# On the lattice parameter a and lattice parameter b of crystals of space group Pmmm that contain chlorine

The table below lists the lattice parameter a and lattice parameter b of 8 crystals of space group Pmmm that contain chlorine. All values were calculated with PBE using VASP.

```
crystal      a (Å)  b (Å)
Cs2SnPbI5Cl  6.103  6.360
Cs2Pb2I3Cl3  5.699  6.174
K2SnPbICl5   5.614  6.142
CsPbI2Cl     4.705  5.664
CsSnI2Cl     4.664  5.540
Sc2PBr2Cl    5.180  5.364
CsCdI2Cl     4.490  5.290
CsGeI2Cl     4.502  5.260
```

In general, a larger lattice parameter a is accompanied by a larger lattice parameter b, although the relation is not strict. An exception is provided by Sc2PBr2Cl and CsPbI2Cl. The lattice parameter a is larger for Sc2PBr2Cl, at 5.180 Å compared with 4.705 Å, yet the lattice parameter b of Sc2PBr2Cl is smaller, at 5.364 Å compared with 5.664 Å. In the series CsGeI2Cl 5.260 Å, CsSnI2Cl 5.540 Å, CsPbI2Cl 5.664 Å, in which a single element is replaced by the next one down its group, the lattice parameter b rises at each step. The lattice parameter b ranges from 5.260 Å for CsGeI2Cl to 6.360 Å for Cs2SnPbI5Cl.